### Mean nearest-neighbour distance, bulk modulus and band gap across a set of crystals that contain oxygen

Here we collect 6 crystals that contain oxygen and list their mean nearest-neighbour distance, bulk modulus and band gap. All values were calculated with WC, using SIESTA 5.4.2.

| crystal | structure | mean nearest-neighbour distance (Å) | bulk modulus (GPa) | band gap (eV) |
|---|---|---|---|---|
| MgZnO2 | R-3m | 2.1156 | 167.4 | 2.648 |
| BaO | NiAs type | 2.7155 | 79.8 | 2.316 |
| Sr2TiO4 | I4/mmm | 2.1021 | 140.1 | 1.967 |
| SrBiSbO6 | P312 | 2.1109 | 88.6 | 1.311 |
| TiCuO2 | R-3m | 1.9102 | 169.7 | 0.000 |
| Sr2CaPbO | P4/mmm | 2.7019 | 51.6 | 0.000 |

Compare bulk modulus and mean nearest-neighbour distance and you find that the higher the bulk modulus, the smaller the mean nearest-neighbour distance, in most but not all cases. MgZnO2 and Sr2TiO4 run against this: MgZnO2 has the higher bulk modulus (167.4 GPa against 140.1 GPa), yet its mean nearest-neighbour distance is larger (2.1156 Å against 2.1021 Å).